Table of maximum atomic spin moment, maximum shift of a host atom and gap between filled and empty levels for point defects in crystals that contain fluorine

The table lists the maximum atomic spin moment, maximum shift of a host atom and gap between filled and empty levels of 12 point defects in crystals that contain fluorine. All values were calculated with PBEsol in the unnamed plane-wave code.

```
crystal    crystal structure                                     defect  max. spin moment of an atom (μB)  max. shift of a host atom (Å)  gap between filled and empty levels (eV)
K2MnF4                I4/mmm           H interstitial, cell of 29 atoms                               4.1                            2.0                                      0.27
Li4Co3OF8                 Cm  F vacancy (site 6 of 8), cell of 47 atoms                               2.5                            0.2                                      0.14
CuGeF6                   P-1               Cu vacancy, cell of 31 atoms                               1.1                            0.3                                      0.00
CuSnF6                   P-1  F vacancy (site 3 of 3), cell of 31 atoms                               0.6                            0.6                                      0.00
RbKAl2F8                Cmmm           F interstitial, cell of 25 atoms                               0.5                            1.3                                      0.95
BaInBO3F2              P-62c               In vacancy, cell of 47 atoms                               0.4                            0.3                                      0.04
HfSF2                 P4/mmm                F vacancy, cell of 31 atoms                               0.1                            0.2                                      0.45
KBe2BO3F2                R32                F vacancy, cell of 35 atoms                               0.1                            0.1                                      0.60
RbCaF3      cubic perovskite                F vacancy, cell of 39 atoms                               0.0                            0.1                                      0.60
NaMgF3                  Pnma  F vacancy (4-fold site), cell of 39 atoms                               0.0                            0.1                                      0.68
LiF                rock salt                F vacancy, cell of 53 atoms                               0.0                            0.0                                      1.53
Rb3KH2F2              I4/mmm                F vacancy, cell of 31 atoms                               0.0                            0.2                                      0.55
```

In most pairs of crystals, the one with the larger gap between filled and empty levels has the smaller maximum atomic spin moment. The F interstitial in RbKAl2F8 and the F vacancy in Rb3KH2F2 break the tendency. With 0.95 eV, the gap between filled and empty levels of the F interstitial in RbKAl2F8 is larger than the 0.55 eV of the F vacancy in Rb3KH2F2. Its maximum atomic spin moment, 0.5 μB, is larger than the 0.0 μB of the F vacancy in Rb3KH2F2.